**Calculated volume per atom, Poisson's ratio and band gap of crystals of space group P-3m1**

The values in the table come from PBE calculations in the unnamed plane-wave code and give the volume per atom, Poisson's ratio and band gap of 12 crystals of space group P-3m1. Measured volumes are usually slightly smaller than those from PBE, so its densities run slightly low.

| crystal | volume per atom (Å³) | Poisson's ratio | band gap (eV) |
|---|---|---|---|
| RbLi2Au3 | 23.8 | 0.3056 | 0.000 |
| SrAl2GaSi | 23.5 | 0.2859 | 0.000 |
| HfMoN2 | 11.0 | 0.2271 | 0.000 |
| NbMoN2 | 10.5 | 0.2386 | 0.000 |
| Ru2W | 14.9 | 0.3695 | 0.000 |
| TaNbN2 | 10.9 | 0.2479 | 0.000 |
| Sn3Te2S | 30.0 | 0.2464 | 0.000 |
| Rb2LiAu3 | 33.8 | 0.2907 | 0.279 |
| Mn2NiO3 | 10.2 | 0.3512 | 0.772 |
| BaSr2Ti3O9 | 12.5 | 0.2368 | 1.814 |
| Sr2MgNb2PbO9 | 13.3 | 0.2665 | 2.928 |
| YSc2F9 | 18.1 | 0.3107 | 6.443 |

In this table, the Poisson's ratio does not follow the volume per atom in any clear way. Ru2W has the highest Poisson's ratio in the table, 0.3695, and HfMoN2 has the lowest, 0.2271.